The table below lists the shear modulus and elastic constant C12 of 9 crystals that contain arsenic, calculated with SevenNet-0 in SevenNet 0.13.0.

| crystal | shear modulus (GPa) | C12 (GPa) |
|---|---|---|
| Al4Sb3As (R3m) | 19.9 | 38.1 |
| ZrCoAs (half-Heusler) | 37.5 | 112.7 |
| Al3Ga2BiAs4 (R3m) | 23.6 | 40.5 |
| Ga7As2P5 (R3m) | 28.9 | 49.3 |
| Al3GaCd4As4S4 (R3m) | 18.3 | 35.9 |
| AlGa2SbAs2 (P3m1) | 22.2 | 38.0 |
| Al6AsP5 (P3m1) | 32.8 | 65.4 |
| MnCr2As3 (P-3m1) | 33.3 | 57.7 |
| ZrAs (rock salt) | 43.7 | 62.1 |

ZrCoAs has the highest elastic constant C12 in the table, 112.7 GPa, and Al3GaCd4As4S4 the lowest, 35.9 GPa. In most cases, the crystal with the higher elastic constant C12 also has the higher shear modulus. Compare Al4Sb3As and AlGa2SbAs2: Al4Sb3As has a higher elastic constant C12, 38.1 GPa against 38.0 GPa, and still its shear modulus of 19.9 GPa is lower than the 22.2 GPa of AlGa2SbAs2. The mean elastic constant C12 is 43.6 GPa among the 5 crystals that contain aluminium and 70.5 GPa among all others.